Formation energy and lattice parameter a in crystals with the Heusler structure that contain palladium

For 7 crystals with the Heusler structure that contain palladium, formation energy and lattice parameter a were calculated with WC, using SIESTA 5.4.2. The table gives the results.

```
crystal  formation energy (eV/atom)  a (Å)
Mg2PdPt                     −0.7978  6.301
LiAl2Pd                     −0.6183  6.082
LiGa2Pd                     −0.5317  6.123
LiMg2Pd                     −0.4679  6.444
LiIn2Pd                     −0.4663  6.567
Mg2ZnPd                     −0.4245  6.383
LiPdSn2                     −0.3991  6.725
```

As a rule, where the formation energy is higher, the lattice parameter a is larger too. LiAl2Pd and Mg2PdPt go against this. LiAl2Pd has the higher formation energy (−0.6183 eV/atom against −0.7978 eV/atom), yet its lattice parameter a is smaller: 6.082 Å against 6.301 Å.